# Crystals that contain sulfur: calculated minimum direct gaps

Calculated values only: minimum direct gaps of 9 crystals that contain sulfur, obtained with SIESTA at the PBE level. The column for mean atomic mass is taken from the formula of each crystal.

```
crystal     structure  mean atomic mass (u)  minimum direct gap (eV)
Cd6TeSe2S3       P31m                  88.0                     0.63
Cd4TeS3          Amm2                  84.2                     0.33
Ag2S             Cmcm                  82.6                     1.00
Ga2HgS4           I-4                  66.9                     1.70
KScTeS            R3m                  60.9                     1.30
Mg3CdSe2S2       Cmm2                  50.9                     2.22
FeS2             Pnnm                  40.0                     1.13
Na4SnS4       P-42_1c                  37.7                     2.11
CdSO4          Pmn2_1                  34.7                     3.17
```

In general, the mean atomic mass falls as the minimum direct gap rises, with a few departures. Ga2HgS4 and FeS2 go against this: Ga2HgS4 has the larger minimum direct gap (1.70 eV against 1.13 eV), yet its mean atomic mass is higher, 66.9 u against 40.0 u. Of all entries, CdSO4 has the largest minimum direct gap (3.17 eV) and Cd4TeS3 the smallest (0.33 eV).